Calculated densities of states near the Fermi level of crystals of four elements

The table below lists the densities of states near the Fermi level of 8 crystals of four elements, calculated with LDA in FLEUR. The geometries were not relaxed in these calculations but taken from an earlier relaxation with r2SCAN. The mean atomic mass is not a product of the calculations. It is fixed by the chemical formula.

```
crystal     structure  DOS within 0.2 eV of the Fermi level (states/eV per atom)  mean atomic mass (u)
InAgAu2Sn4       P2/m                                                       0.45                 136.4
PtGeTeSe       P4/mmm                                                       0.38                 118.6
TaWMoAs3           R3                                                       0.59                 114.3
TiNbW2Si4        Pmm2                                                       0.49                  77.6
HfTi2TaSi4       Pmmm                                                       0.60                  70.9
ZrTaNb2N4        P3m1                                                       0.21                  64.3
Al5CoNi3Cu       P4mm                                                       0.46                  43.3
Co2NiCuO4        P2/m                                                       0.52                  38.0
```

The mean atomic mass and the density of states near the Fermi level do not appear to be related in any clear way here. Of the crystals in the table, HfTi2TaSi4 has the highest density of states near the Fermi level (0.60 states/eV per atom) and ZrTaNb2N4 the lowest (0.21 states/eV per atom).